Calculations with PBE in VASP 6.6.1 gave the volume per atom and density shown here. The table contains 14 crystals that contain phosphorus. Unlike the other columns, the mean atomic mass is fixed by the formula.

```
crystal    structure  mean atomic mass (u)  volume per atom (Å³)  density (g/cm³)
BP       zinc blende                    21                 11.75             2.95
WP         CsCl type                   107                 13.74            12.98
Si2P        P6_3/mmc                    29                 14.46             3.34
Al3B2P         P-6m2                    22                 14.55             2.54
NbCuP2         P-6m2                    55                 15.26             5.94
GaP           P4/nmm                    50                 19.54             4.28
Al2GaP2         P4mm                    37                 19.97             3.09
InP        CsCl type                    73                 20.52             5.90
Al3Sb2P         P4mm                    59                 21.65             4.54
P2Te          I4/mmm                    63                 21.91             4.79
SbP           P2_1/m                    76                 26.38             4.81
InP               Cm                    73                 26.46             4.58
GaIn3P2       P6/mmm                    79                 33.48             3.94
Sb3P5          F-43m                    65                 36.49             2.96
```

WP has the highest density, with 12.98 g/cm³. Al3B2P has the lowest, with 2.54 g/cm³. The density and the mean atomic mass tend to rise together. Where the density is higher, the mean atomic mass is mostly higher too. Against the trend, the mean atomic mass of NbCuP2 is lower than that of GaIn3P2, at 55 u against 79 u. This holds although the density of NbCuP2 is higher, at 5.94 g/cm³ against 3.94 g/cm³. The lower density of GaIn3P2 comes from the room its atoms take up. Its volume per atom is 33.48 Å³, against 15.26 Å³ for NbCuP2. The heavier atoms of GaIn3P2 do not offset this. Density is mass over volume, so this is the entire reason. GaP is a further exception. Its density is higher than that of Sb3P5, at 4.28 g/cm³ against 2.96 g/cm³. Its mean atomic mass is nevertheless lower, at 50 u against 65 u. The less dense crystal is Sb3P5, although its atoms are heavier than those of GaP. The reason is the volume per atom. It is 36.49 Å³ for Sb3P5 and 19.54 Å³ for GaP. BP and Sb3P5 have nearly the same density, at 2.95 g/cm³ and 2.96 g/cm³. Their values of the mean atomic mass differ clearly, at 21 u and 65 u.